The table lists the effective hole mass and band gap of 10 crystals that contain magnesium, calculated with LDA in VASP. The structures used here are those relaxed with r2SCAN.

<table>
<tr><th>crystal</th><th>structure</th><th>hole mass (mₑ)</th><th>band gap (eV)</th></tr>
<tr><td>SrMgC4</td><td>Cmmm</td><td>1.316</td><td>1.78</td></tr>
<tr><td>Mg8Te7Se</td><td>Pmm2</td><td>0.407</td><td>2.02</td></tr>
<tr><td>Mg2BiSb3O12</td><td>Cmm2</td><td>1.506</td><td>0.57</td></tr>
<tr><td>Mg4SiGeO8</td><td>P3m1</td><td>3.703</td><td>3.95</td></tr>
<tr><td>Ba2MgGe2O7</td><td>P-42_1m</td><td>7.515</td><td>3.63</td></tr>
<tr><td>CaMgC4</td><td>Cmmm</td><td>1.349</td><td>1.76</td></tr>
<tr><td>Mg2GeSnAs4</td><td>I-4</td><td>0.125</td><td>0.52</td></tr>
<tr><td>MgZn4O5</td><td>I-4m2</td><td>0.626</td><td>1.04</td></tr>
<tr><td>MgCd2HgSe4</td><td>Cm</td><td>0.183</td><td>0.39</td></tr>
<tr><td>Mg2SiGeO6</td><td>R3</td><td>2.124</td><td>4.82</td></tr>
</table>

In most cases, a crystal whose band gap is larger also has a larger effective hole mass. Mg8Te7Se and Mg2BiSb3O12 run against this tendency. Mg8Te7Se has the larger band gap, 2.02 eV against 0.57 eV, but its effective hole mass, 0.407 mₑ, is smaller than the 1.506 mₑ of Mg2BiSb3O12. In the table, Mg2SiGeO6 has the largest band gap, at 4.82 eV, and MgCd2HgSe4 has the smallest band gap, at 0.39 eV. With LDA, calculated band gaps are as a rule smaller than the measured values.